Crystals that contain gallium compared by volume per atom and density

For 10 crystals that contain gallium, the following table gives the volume per atom and density as calculated with PBE in VASP 6.6.1. The mean atomic mass is not a result of the calculations. It follows directly from the formula.

```
crystal  structure  volume per atom (Å³)  mean atomic mass (u)  density (g/cm³)
Ga2As        Pn-3m                  31.8                  71.5             3.73
GaIn2N        R-3m                  30.7                  78.3             4.23
ScGa5S        Immm                  27.9                  60.8             3.61
GaIn5P6      P-3m1                  20.5                  69.1             5.59
Ga2P        P6/mmm                  18.1                  56.8             5.20
GaIr3         Cmmm                  14.6                 161.6            18.42
Ga2H          C2/m                  14.4                  46.8             5.40
GaN           Pmmm                  12.2                  41.9             5.70
BeGa2C2     I4/mmm                  11.4                  34.5             5.04
GaO5         P-3m1                  10.2                  25.0             4.07
```

No crystal here goes above the volume per atom of Ga2As, which is 31.8 Å³, or below that of GaO5, which is 10.2 Å³. If you sort the crystals by volume per atom, the mean atomic mass generally climbs along with it, if not at every single step. ScGa5S goes against this: its volume per atom is larger than that of GaIr3 (27.9 Å³ against 14.6 Å³), yet its mean atomic mass is lower (60.8 u against 161.6 u). GaIr3 and Ga2H have nearly the same volume per atom (14.6 Å³ and 14.4 Å³), but their mean atomic mass differs clearly (161.6 u against 46.8 u).

In general, PBE gives slightly too large volumes and therefore slightly too low densities.